Tabulated work function and density of states near the Fermi level for films with (110) faces

The following table gives the calculated work function and density of states near the Fermi level of 16 films with (110) faces. The calculations were carried out with r2SCAN in VASP 6.6.1. The geometries had been obtained in advance by relaxation with PBEsol.

```
crystal	crystal structure	film	work function (eV)	DOS within 0.2 eV of the Fermi level (states/eV per atom)
FeNi2Pt(110)	Pmmm	4.2 Å	5.121	0.757
Al3Ir5W2(110)	–	11 Å, W at the surface	4.957	0.609
Al5CoNi4(110)	P4/mmm	6.0 Å	4.837	0.535
Fe5Os2Si7(110)	–	14 Å, Os at the surface	4.803	0.303
MnFe2Ni3(110)	Pmmm	6.1 Å	4.775	0.782
TiRu2W(110)	P4/mmm	10.4 Å	4.653	0.863
NiRuGe2(110)	P4/mmm	6.4 Å	4.628	0.567
TiAlRu2(110)	Heusler	6.4 Å	4.621	0.592
CoNi(110)	P4/mmm	6.9 Å	4.614	0.922
Y2AuHgPb2(110)	–	10 Å, Hg at the surface	4.351	0.617
Ni(110)	fcc	3.7 Å	4.300	1.258
TiNbGe4(110)	F222	8.6 Å	4.103	0.613
TiNbCu4(110)	Amm2	3.8 Å	3.757	0.797
Li2GaRh(110)	F-43m	8.4 Å	3.608	0.409
LaSe(110)	–	8 Å, La at the surface	2.316	0.568
Ra(110)	–	11 Å, Ra at the surface	2.313	0.915
```

The largest work function in the table is found for FeNi2Pt(110) (5.121 eV), and the smallest work function for Ra(110) (2.313 eV). For these crystals, knowledge of the work function gives no clear indication of the density of states near the Fermi level. A nearly equal work function is found for Y2AuHgPb2(110) (4.351 eV) and Ni(110) (4.300 eV), whereas the density of states near the Fermi level is 0.617 states/eV per atom for the former and 1.258 states/eV per atom for the latter.